Computed volume per atom, formation energy and net spin moment per atom for crystals of four elements

The table lists volume per atom, formation energy and net spin moment per atom for 15 crystals of four elements. We compute all values with PBEsol in VASP 6.6.1.

```
crystal      structure  volume per atom (Å³)  formation energy (eV/atom)  net moment per atom (μB)
HfCrAlN3          I4mm                   9.6                     -1.2348                      0.40
Zr2HfMoO8         Pmm2                  10.6                     -3.0940                      0.17
MnFeCoNi9         P4mm                  10.6                     -0.0506                      1.10
Mn8Co4Si3Ge      P-43m                  10.8                     -0.3679                      0.75
Gd2TiAlO6        Fm-3m                  10.8                     -3.2661                      1.30
Ti2TaNbO8         Pnc2                  10.9                     -2.9221                      0.12
GdYH2O4             Pm                  11.1                     -2.7322                      0.88
FeCo3Ni3Pt       P-4m2                  11.1                     -0.0359                      1.24
La2TiVO6         Fm-3m                  11.7                     -3.1863                      0.16
MgZn2CuO4         P3m1                  11.7                     -1.5149                      0.05
Mg3Zn2CuO6          Cm                  11.8                     -1.9010                      0.08
Sr2ZrOsO6       P4/mmm                  13.1                     -2.5624                      0.03
CoCuSO              Cm                  13.3                     -0.3863                      0.00
BaNi2Bi2O8         R-3                  16.0                     -1.1378                      0.13
MgCrPBr           Pmm2                  24.4                     -0.2845                      1.00
```

In this table the formation energy and the net spin moment per atom show no clear relation. For the formation energy, FeCo3Ni3Pt leads the table with -0.0359 eV/atom, and Gd2TiAlO6 comes last with -3.2661 eV/atom.